Calculated energy above the bulk and band gap of sheets that contain sulfur

Energy above the bulk and band gap, calculated with PBE+D3(BJ) in VASP, for 17 sheets that contain sulfur. Values are below.

| crystal | form | energy above the bulk (J/m²) | band gap (eV) |
|---|---|---|---|
| NbW2S6 | single layer | 0.601 | 0.00 |
| W3MoTe7S | single layer | 0.575 | 0.00 |
| TiS2 | 5 layers | 0.574 | 0.00 |
| TaNbWSe4S2 | single layer | 0.567 | 0.28 |
| Mo3Se5S | 2 layers | 0.563 | 1.09 |
| PtSnSe3S | single layer | 0.486 | 0.76 |
| MoSnSe3S | 2 layers | 0.479 | 0.00 |
| ZrHf2Ti2S10 | 2 layers | 0.461 | 0.52 |
| ZnSiS3 | 2 layers | 0.451 | 0.00 |
| Hf3Se5S | 2 layers | 0.434 | 0.49 |
| Zr3Se2S4 | single layer | 0.409 | 0.70 |
| Sn4Te3SeS4 | single layer | 0.384 | 0.00 |
| HfTaSn2S8 | 2 layers | 0.378 | 0.00 |
| GeSn2Se4S2 | 2 layers | 0.370 | 0.29 |
| NbSn2Se2S4 | single layer | 0.359 | 0.00 |
| GaTlSeS | single layer | 0.326 | 0.41 |
| In4TeSeS2 | 3 layers | 0.287 | 0.82 |

Energy above the bulk runs from 0.287 J/m² for In4TeSeS2 up to 0.601 J/m² for NbW2S6. In this table, energy above the bulk does not track band gap in any visible way. Average energy above the bulk: 0.581 J/m² over the 3 crystals that contain tungsten, 0.426 J/m² over all others.